The table covers 8 crystals of space group Pmm2. For each one it lists the density and shear modulus, as calculated in MACE with MACE-MPA-0.

```
crystal	density (g/cm³)	shear modulus (GPa)
VWC2	10.92	187.48
V2W2CN3	11.41	160.51
TaCo8NiW2	12.60	137.33
Co6NiPd	9.33	87.26
TiTaAl4Co6	7.71	79.24
TiVSi2	4.70	56.70
NiCu5Sn2	9.03	39.52
YCuSO	4.83	32.44
```

On the whole, density and shear modulus move in the same direction here. Crystals with a higher density mostly show a higher shear modulus. The tendency does not hold everywhere. Take TaCo8NiW2 and VWC2: TaCo8NiW2 has the higher density, 12.60 g/cm³ against 10.92 g/cm³, but its shear modulus of 137.33 GPa is lower than the 187.48 GPa of VWC2. Of all the crystals listed, TaCo8NiW2 has the highest density (12.60 g/cm³) and TiVSi2 the lowest (4.70 g/cm³).